## Films that contain molybdenum and their calculated surface energy and mean nearest-neighbour distance

This table gathers calculated values of the surface energy and mean nearest-neighbour distance for 8 films that contain molybdenum. All of them come from MACE-MPA-0 calculations run in MACE.

<table>
<tr><th>crystal</th><th>crystal structure</th><th>film</th><th>surface energy (J/m²)</th><th>mean nearest-neighbour distance (Å)</th></tr>
<tr><td>FeMoP(010)</td><td>Pnma</td><td>7.3 Å</td><td>2.55</td><td>2.3122</td></tr>
<tr><td>TiMo3N2(010)</td><td>Imm2</td><td>8.4 Å</td><td>2.00</td><td>2.0753</td></tr>
<tr><td>NbMoN2(11-20)</td><td>P6_3/mmc</td><td>4.3 Å</td><td>2.24</td><td>2.0483</td></tr>
<tr><td>VMoN2(11-20)</td><td>P6_3/mmc</td><td>5.6 Å</td><td>1.79</td><td>1.9709</td></tr>
<tr><td>MoP(11-20)</td><td>WC type</td><td>11.4 Å</td><td>2.24</td><td>2.4050</td></tr>
<tr><td>W2MoSi6(110)</td><td>Fmmm</td><td>3.9 Å</td><td>2.18</td><td>2.3923</td></tr>
<tr><td>W6Mo(11-20)</td><td>R-3</td><td>17.9 Å</td><td>3.53</td><td>2.6967</td></tr>
<tr><td>MoSiC2(11-20)</td><td>P3m1</td><td>9.3 Å</td><td>2.08</td><td>1.8901</td></tr>
</table>

Across the table, crystals with a higher surface energy mostly have a larger mean nearest-neighbour distance as well, although the link is not strict. A counterexample appears with FeMoP(010) and MoP(11-20): with 2.55 J/m² against 2.24 J/m², FeMoP(010) has the higher surface energy, and still its mean nearest-neighbour distance is smaller, at 2.3122 Å compared with 2.4050 Å. If the crystals that contain nitrogen are taken separately, their 3 values of surface energy average 2.01 J/m², whereas the others average 2.52 J/m². Looking at the surface energy column, W6Mo(11-20) stands at the top with 3.53 J/m², whereas VMoN2(11-20), at 1.79 J/m², has the lowest surface energy of the table.